# Calculated formation energy and mean nearest-neighbour distance of crystals that contain nickel

Listed below are 14 crystals that contain nickel together with their formation energy and mean nearest-neighbour distance. Each value comes from a calculation with PET-OMat-S in UPET 0.3.1.

| crystal | structure | formation energy (eV/atom) | mean nearest-neighbour distance (Å) |
|---|---|---|---|
| La2CdNiSb4 | P-4m2 | -0.67 | 3.008 |
| YNiPb3 | Cmmm | -0.10 | 2.743 |
| ZrNiSi2Ge2 | F222 | -0.14 | 2.676 |
| MnFeNi2Pt4 | I4/mmm | -0.27 | 2.674 |
| NiTe | P6_3/mmc | -0.13 | 2.622 |
| VNiAg | Imm2 | 0.17 | 2.573 |
| VZnNi | Imm2 | -0.06 | 2.552 |
| LaNi2SiPb | I4mm | -0.47 | 2.530 |
| Al5Co3Ni2 | P-6m2 | 0.05 | 2.527 |
| FeNi3 | R-3m | -0.01 | 2.493 |
| CoNiCu2 | Cmmm | 0.13 | 2.480 |
| CoNi2Cu2 | R3m | 0.03 | 2.478 |
| Co2Ni3Si10 | C2/m | -0.42 | 2.317 |
| NiS2 | Pnma | -0.22 | 2.181 |

Of the crystals in the table, La2CdNiSb4 has the largest mean nearest-neighbour distance, at 3.008 Å, and NiS2 has the smallest, at 2.181 Å. Knowing the formation energy of a crystal in this table says little about its mean nearest-neighbour distance.